### Volume per atom and density for crystals that contain praseodymium

We calculated volume per atom and density for 13 crystals that contain praseodymium. The method was PBE. The program was VASP. The results are listed below. Unlike the other columns, the mean atomic mass needs no calculation. It is fixed by the formula.

| crystal | structure | volume per atom (Å³) | mean atomic mass (u) | density (g/cm³) |
|---|---|---|---|---|
| PrBe3Si | I-4m2 | 14.58 | 39 | 4.5 |
| SrPrI | P4/nmm | 48.91 | 118 | 4.0 |
| NaPr | rock salt | 36.86 | 82 | 3.7 |
| Cs3Pr | Im-3m | 75.36 | 135 | 3.0 |
| PrYSe3 | R3m | 35.35 | 93 | 4.4 |
| PrScO | Immm | 24.20 | 67 | 4.6 |
| PrYSe3 | cubic perovskite | 31.50 | 93 | 4.9 |
| Pr4O | P1 | 27.66 | 116 | 7.0 |
| PrYSe3 | C2/m | 37.08 | 93 | 4.2 |
| PrRh3H | Pm-3m | 14.42 | 90 | 10.4 |
| PrMgH | P-6m2 | 17.68 | 55 | 5.2 |
| PrMo2 | P4/mmm | 22.19 | 111 | 8.3 |
| PrInBr4 | I4/mmm | 39.11 | 96 | 4.1 |

The density ranges from 3.0 g/cm³ for Cs3Pr to 10.4 g/cm³ for PrRh3H. Crystals with a larger volume per atom mostly have a lower density.

Compare Pr4O with PrBe3Si. The volume per atom of Pr4O, 27.66 Å³, is larger than the 14.58 Å³ of PrBe3Si. The density of Pr4O, 7.0 g/cm³, is higher than the 4.5 g/cm³ of PrBe3Si. This goes against the tendency. Pr4O is denser than PrBe3Si despite a larger volume per atom. The reason is atomic mass. The atoms of Pr4O weigh 116 u on average, and those of PrBe3Si weigh 39 u. PrInBr4 and NaPr likewise break the pattern. The volume per atom is larger for PrInBr4 (39.11 Å³) than for NaPr (36.86 Å³). The density of PrInBr4 (4.1 g/cm³) is still higher than that of NaPr (3.7 g/cm³). Compared with NaPr, the crystal PrInBr4 has more volume per atom and a higher density. Heavier atoms explain this. The mean atomic masses are 96 u for PrInBr4 and 82 u for NaPr. PrBe3Si and PrRh3H share almost the same volume per atom: 14.58 Å³ against 14.42 Å³. Their density differs clearly: 4.5 g/cm³ against 10.4 g/cm³.